# Computed mean nearest-neighbour distance and formation energy across crystals that contain cobalt

The following values of mean nearest-neighbour distance and formation energy were calculated for 13 crystals that contain cobalt with PBE, using SIESTA 5.4.2. Unlike the other columns, the mean atomic mass follows directly from the formula.

| crystal | structure | mean nearest-neighbour distance (Å) | mean atomic mass (u) | formation energy (eV/atom) |
|---|---|---|---|---|
| ZrCoH2 | Cmmm | 1.96 | 38.04 | −0.34 |
| CoNi3Si4 | Pm | 2.29 | 43.42 | −0.51 |
| V2MnCoAs2 | R3m | 2.37 | 60.93 | −0.35 |
| ZrHfCo4Si4 | Cmmm | 2.38 | 61.78 | −0.76 |
| CoAgSiGe | Pmc2_1 | 2.39 | 66.88 | −0.03 |
| CoNi2PdGe4 | Pm | 2.39 | 71.66 | −0.25 |
| CoNi2RuGe4 | Pm | 2.40 | 70.99 | −0.20 |
| YVCoAg | Amm2 | 2.48 | 76.66 | 0.24 |
| Ti3CoPd2Ge3 | Amm2 | 2.51 | 70.36 | −0.62 |
| Al2CoRu | P4mm | 2.53 | 53.49 | −0.62 |
| ZrTa2Co8Ir | Cm | 2.57 | 93.07 | −0.24 |
| Ba2Mg3ZrHfCo2 | Pm | 2.82 | 81.68 | 0.12 |
| Ba2Mg3Zr2Co2 | P2/m | 2.82 | 71.99 | 0.10 |

The mean nearest-neighbour distance is mostly larger where the mean atomic mass is higher, though not in every case. The tendency does not hold for CoNi2PdGe4 and Al2CoRu. Although CoNi2PdGe4 has the higher mean atomic mass, 71.66 u compared with 53.49 u, its mean nearest-neighbour distance of 2.39 Å is smaller than the 2.53 Å of Al2CoRu.